## Mean nearest-neighbour distance and surface energy of films that contain molybdenum

We now look at 15 films that contain molybdenum. Their mean nearest-neighbour distance and surface energy, as given below, come from PET-OMat-S calculations carried out in UPET.

```
crystal          crystal structure    film  mean nearest-neighbour distance (Å)  surface energy (J/m²)
TaW3Mo(010)                   Fmm2   4.5 Å                                2.604                   2.83
MnMo(100)                     Cmmm  10.9 Å                                2.527                   2.74
VCo2MoSi2(100)              Pmn2_1   3.5 Å                                2.340                   2.60
Nb3Co2Mo(110)                 Fmm2   8.5 Å                                2.502                   2.51
Ni4WMo(100)                   C2/m  11.4 Å                                2.538                   2.50
Ni4ReMo(100)                  C2/m  15.3 Å                                2.522                   2.43
TiMo2(010)                    Fmmm   4.6 Å                                2.542                   2.34
MoP(11-20)                 WC type   6.4 Å                                2.409                   2.27
Ta2Mo2AsP3(010)                 Cm   8.3 Å                                2.457                   2.24
Ti3Co2Mo(110)                 Fmm2   8.6 Å                                2.446                   2.23
Ti2AlMo(110)               Heusler   6.7 Å                                2.685                   2.02
PdPt3Mo2(110)                 Pmm2   6.7 Å                                2.678                   1.94
Ti2Mo2CN(100)                 Imm2   4.2 Å                                2.011                   1.93
WMoSi2Ge2(100)                C2/m  12.0 Å                                2.606                   1.62
KAgMo2C2(11-20)              P-6m2   7.8 Å                                2.244                   0.99
```

The largest mean nearest-neighbour distance in the table belongs to Ti2AlMo(110) (2.685 Å). The smallest mean nearest-neighbour distance belongs to Ti2Mo2CN(100) (2.011 Å). If we compare the mean nearest-neighbour distance with the surface energy, no consistent pattern appears for these crystals. Although TaW3Mo(010) and WMoSi2Ge2(100) share nearly the same mean nearest-neighbour distance, 2.604 Å and 2.606 Å, they differ clearly in surface energy, which is 2.83 J/m² for TaW3Mo(010) and 1.62 J/m² for WMoSi2Ge2(100).